Table of point defects in crystals that contain oxygen with their maximum gap near the Fermi level, maximum atomic spin moment and distance to the site's neighbours

Here we compare 7 point defects in crystals that contain oxygen by their maximum gap near the Fermi level, maximum atomic spin moment and distance to the site's neighbours. All values come from calculations with PBEsol in GPAW.

```
crystal    crystal structure                      defect  max. gap near the Fermi level (eV)  max. spin moment of an atom (μB)  mean distance to neighbours (Å)
GeSnO4               P-42_1m                       25% V                               0.680                               0.9                           1.9459
AlBiO3                   R3c  Pb-doped, cell of 40 atoms                               1.341                               0.2                           2.2448
Ca3P2O8                 R-3m                      25% Si                               5.395                               0.2                           1.6385
CaCO3                   R-3c                      25% Cu                               3.469                               0.6                           2.1502
MoO3                       –              8.33% P, sheet                               0.613                               0.3                           2.2180
LuScTi2O7                 C2                       25% V                               2.725                               0.8                           1.8100
TiSiO4                 F-43m                    12.5% Ta                               4.011                               0.1                           1.8413
```

The maximum gap near the Fermi level and the distance to the site's neighbours tend to move in opposite directions: a larger maximum gap near the Fermi level usually comes with a smaller distance to the site's neighbours. The tendency does not hold for Pb-doped AlBiO3 and GeSnO4 with 25% V. Although Pb-doped AlBiO3 has a larger maximum gap near the Fermi level (1.341 eV against 0.680 eV), its distance to the site's neighbours is larger than that of GeSnO4 with 25% V (2.2448 Å against 1.9459 Å). The smallest distance to the site's neighbours belongs to Ca3P2O8 with 25% Si (1.6385 Å), the largest distance to the site's neighbours to Pb-doped AlBiO3 (2.2448 Å).